The table lists the density of states near the Fermi level, lattice parameter c and shear modulus of 8 crystals of the NiAs type. All values were calculated with PBE in VASP.

| crystal | DOS within 0.2 eV of the Fermi level (states/eV per atom) | c (Å) | shear modulus (GPa) |
|---|---|---|---|
| CdTe | 0.2 | 7.15 | 7.62 |
| AuHg | 0.2 | 5.49 | 10.39 |
| PdSi | 0.5 | 5.56 | 27.84 |
| FeSe | 1.1 | 5.02 | 36.44 |
| NiSi | 0.4 | 4.82 | 44.55 |
| NiGe | 0.5 | 4.94 | 47.53 |
| LuS | 0.6 | 6.85 | 52.23 |
| TcN | 0.7 | 5.67 | 161.83 |

Top of the range in shear modulus: TcN, 161.83 GPa. Bottom: CdTe, 7.62 GPa. In most cases, where the density of states near the Fermi level is higher, the shear modulus is higher. FeSe goes against this. Its density of states near the Fermi level is higher than that of NiGe (1.1 states/eV per atom against 0.5 states/eV per atom). Yet its shear modulus is lower (36.44 GPa against 47.53 GPa).